Listed are 9 crystals that contain tantalum with their density and mean nearest-neighbour distance, as calculated in UPET with PET-OMat-S+D3(BJ). The mean atomic mass needed no calculation beyond the formula.

| crystal | structure | density (g/cm³) | mean atomic mass (u) | mean nearest-neighbour distance (Å) |
|---|---|---|---|---|
| TaAs | I4_1md | 12.43 | 127.9 | 2.5958 |
| LuTaO4 | P2/c | 9.85 | 70.0 | 1.9732 |
| LiTaO3 | R-3c | 7.35 | 47.2 | 1.9563 |
| TaCu3TeSe3 | R3m | 6.85 | 92.0 | 2.4468 |
| TaV2SbO10 | P4 | 5.16 | 40.3 | 1.7840 |
| TaNbMo2O11 | R3m | 4.49 | 42.8 | 1.8114 |
| TaVO5 | Pnma | 4.38 | 44.6 | 1.7829 |
| Li7TaO6 | R3 | 4.28 | 23.3 | 1.8984 |
| TaVO5 | I4mm | 4.25 | 44.6 | 1.8231 |

At the top of the range in mean nearest-neighbour distance stood TaAs with 2.5958 Å, and at the bottom TaVO5 (Pnma) with 1.7829 Å. A tendency showed between mean nearest-neighbour distance and mean atomic mass: the two mostly rose together. The comparison of Li7TaO6 with TaVO5 (Pnma) ran the other way. With 1.8984 Å against 1.7829 Å, Li7TaO6 had the larger mean nearest-neighbour distance, yet its mean atomic mass of 23.3 u was lower than the 44.6 u of TaVO5 (Pnma).

It remains open from these calculations whether all the crystals can be made. Several are only hypothetical.